### Results for hafnium-doped crystals that contain oxygen: distance to the site's neighbours and change in volume per atom

We report the distance to the site's neighbours and change in volume per atom of 10 hafnium-doped crystals that contain oxygen. All values were computed with SevenNet-0+D3(BJ) in SevenNet 0.13.0.

| crystal | crystal structure | defect | mean distance to neighbours (Å) | change in volume (%) |
|---|---|---|---|---|
| YAsO4 | I4_1/a | Hf-doped, cell of 24 atoms | 2.2403 | -2.7 |
| Y2AlGaO6 | R3 | Hf-doped, cell of 40 atoms | 2.1220 | -1.0 |
| YScTa2O8 | P2 | Hf-doped, cell of 48 atoms | 2.1126 | -0.1 |
| LuTa2InO8 | P2 | Hf-doped, cell of 48 atoms | 2.1064 | -0.5 |
| Sc2TaNbO8 | P2 | Hf-doped, cell of 24 atoms | 2.0902 | 0.4 |
| K2TaNbO6 | R3m | Hf-doped, cell of 40 atoms | 2.0823 | 1.1 |
| NaScSe2O6 | Pnma | Hf-doped, cell of 40 atoms | 2.0791 | -0.4 |
| Li2TaNbO6 | R3 | Hf-doped, cell of 40 atoms | 2.0743 | 0.6 |
| LiTaO3 | R3c | Hf-doped, cell of 40 atoms | 2.0717 | 0.6 |
| BaTiO3 | R3m | Hf-doped, cell of 35 atoms | 2.0427 | 1.3 |

Hf-doped YAsO4 has the largest distance to the site's neighbours in the table, at 2.2403 Å. Hf-doped BaTiO3 has the smallest, at 2.0427 Å. A larger change in volume per atom usually goes with a smaller distance to the site's neighbours in this set. An exception appears for Hf-doped Sc2TaNbO8 and Hf-doped NaScSe2O6. Their changes in volume per atom are 0.4 % and -0.4 %, so the change in volume per atom of Hf-doped Sc2TaNbO8 is larger. Their distances to the site's neighbours are 2.0902 Å and 2.0791 Å, so the distance to the site's neighbours of Hf-doped Sc2TaNbO8 is larger.